## Crystals with the rock-salt structure that contain chlorine: lattice parameter a, Young's modulus and Debye temperature

For 6 crystals with the rock-salt structure that contain chlorine, the lattice parameter a, Young's modulus and Debye temperature were calculated with PBEsol. The calculations were done in VASP. The table shows the results.

```
crystal  a (Å)  Young's modulus (GPa)  elastic Debye temperature (K)
CuCl     5.005                  29.24                          188.6
CsCl     6.900                  17.49                          135.4
KCl      6.247                  25.41                          235.3
LiCl     5.061                  58.49                          431.8
RbCl     6.544                  21.67                          174.1
AgCl     5.445                  22.19                          142.4
```

Most crystals with a higher Young's modulus also show a higher Debye temperature. This does not have to hold for every pair. The trend does not hold for CuCl and KCl. CuCl has a Young's modulus of 29.24 GPa, while KCl has 25.41 GPa. However, CuCl has a Debye temperature of 188.6 K, which is lower than the 235.3 K of KCl.